Films that contain silicon: density of states near the Fermi level and work function

For 8 films that contain silicon I ran LDA calculations in SIESTA 5.4.2. The table gives the resulting density of states near the Fermi level and work function. Structural relaxation was done separately, with r2SCAN.

\begin{tabular}{lrrrr}
\hline
crystal & crystal structure & film & DOS within 0.2 eV of the Fermi level (states/eV per atom) & work function (eV) \\
\hline
CoPtSi2(010) & Pmc2\_1 & 17.7 Å & 0.3 & 4.9 \\
CoPtSiGe(010) & Pmc2\_1 & 18.1 Å & 0.3 & 4.8 \\
NiSi(001) & P2\_13 & 6.7 Å & 0.4 & 4.7 \\
NiIrSiGe(110) & Pmm2 & 6.8 Å & 0.4 & 4.8 \\
NiPtSiGe(010) & P2\_1/m & 7.1 Å & 0.5 & 4.9 \\
Ni2Si(111) & antifluorite & 9.1 Å & 0.5 & 4.6 \\
CrMoSi2(001) & P2\_1 & 9.4 Å & 0.7 & 4.1 \\
NbIrSi(001) & Pnma & 7.3 Å & 0.8 & 4.5 \\
\hline
\end{tabular}

- Where the density of states near the Fermi level is higher, the work function is mostly smaller.
- NiPtSiGe(010) and CoPtSiGe(010) go against this. NiPtSiGe(010) has the higher density of states near the Fermi level (0.5 states/eV per atom against 0.3 states/eV per atom), yet its work function is larger: 4.9 eV against 4.8 eV.
- 3 crystals contain platinum. Their density of states near the Fermi level averages 0.4 states/eV per atom, against 0.6 states/eV per atom for the remaining ones.